Table of maximum atomic spin moment and density of states near the Fermi level: films with (110) faces

For 11 films with (110) faces, the maximum atomic spin moment and density of states near the Fermi level were calculated with PBE, using FLEUR MaX-R8.1. The values are collected below. The crystal structures were relaxed beforehand with PBEsol, a different method from the one used for these values.

<table>
<tr><th>crystal</th><th>crystal structure</th><th>film</th><th>max. spin moment of an atom (μB)</th><th>DOS within 0.2 eV of the Fermi level (states/eV per atom)</th></tr>
<tr><td>Ta2Fe(110)</td><td>–</td><td>14 Å, Fe at the surface</td><td>2.286</td><td>1.242</td></tr>
<tr><td>Fe(110)</td><td>bcc</td><td>11.9 Å</td><td>2.499</td><td>1.051</td></tr>
<tr><td>FeNi(110)</td><td>P4/mmm</td><td>8.7 Å</td><td>2.917</td><td>0.852</td></tr>
<tr><td>FePdRh2(110)</td><td>–</td><td>8 Å, Fe at the surface</td><td>3.209</td><td>1.339</td></tr>
<tr><td>MnNi2Sb(110)</td><td>Heusler</td><td>4.2 Å</td><td>3.720</td><td>0.754</td></tr>
<tr><td>Co4CuPd(110)</td><td>–</td><td>7 Å, Cu at the surface</td><td>1.889</td><td>0.911</td></tr>
<tr><td>MnRh(110)</td><td>CsCl type</td><td>12.7 Å</td><td>3.705</td><td>0.941</td></tr>
<tr><td>Co3Pd(110)</td><td>Pmmm</td><td>8.3 Å</td><td>1.889</td><td>0.975</td></tr>
<tr><td>FeRh(110)</td><td>–</td><td>10 Å, Fe at the surface</td><td>3.219</td><td>0.865</td></tr>
<tr><td>CoCuSi(110)</td><td>–</td><td>8 Å, Cu at the surface</td><td>0.388</td><td>0.732</td></tr>
<tr><td>Co(110)</td><td>fcc</td><td>8.6 Å</td><td>1.859</td><td>1.093</td></tr>
</table>

The maximum atomic spin moment ranges from 0.388 μB for CoCuSi(110) up to 3.720 μB for MnNi2Sb(110). In this table the density of states near the Fermi level and the maximum atomic spin moment show no clear relation. Taking only the 4 crystals that contain cobalt, the mean maximum atomic spin moment comes to 1.506 μB, against 3.079 μB for the remaining ones.